# Calculated net spin moment per atom, formation energy, minimum optical phonon frequency and maximum zone-centre phonon frequency without LO shift of crystals of three elements

Below are calculated net spin moment per atom, formation energy, minimum optical phonon frequency and maximum zone-centre phonon frequency without LO shift for 11 crystals of three elements. The values come from PBEsol calculations run in the unnamed code.

```
crystal,structure,net moment per atom (μB),formation energy (eV/atom),min. optical phonon at Γ (cm⁻¹),"max. phonon at Γ, no LO shift (cm⁻¹)"
Fe6AuPt,P4/mmm,2.018,0.0546,93.03,276.55
Fe2CoSn,F-43m,1.319,0.0014,179.55,250.65
ZnFeCo2,Heusler,1.188,-0.0433,219.82,274.69
FeRu2Si,Heusler,0.924,-0.3649,225.61,306.03
Mn5CoSi6,Immm,0.658,-0.3415,117.12,476.82
Na3CrF6,P-31c,0.300,-2.7529,64.80,595.83
CoCu2Ru,P3m1,0.289,0.1661,93.04,294.20
V2MnFe,P4/mmm,0.132,-0.2519,179.17,344.21
ThCo2Sn2,P4/nmm,0.131,-0.3713,19.00,271.60
CuBiF4,Cmmm,0.014,-1.7546,-82.53,404.92
BaMn2In2,I4/mmm,0.000,0.1979,11.44,165.99
```

Where the net spin moment per atom is larger, the minimum optical phonon frequency is usually higher too. The trend does not hold for Fe6AuPt compared with FeRu2Si. With a net spin moment per atom of 2.018 μB against 0.924 μB, Fe6AuPt still has the lower minimum optical phonon frequency, 93.03 cm⁻¹ against 225.61 cm⁻¹. Crystals that contain iron, 5 in total, average 1.116 μB in net spin moment per atom. The remaining crystals average 0.232 μB. Phonon table: negative frequencies are imaginary and show that the structure is not stable in this form.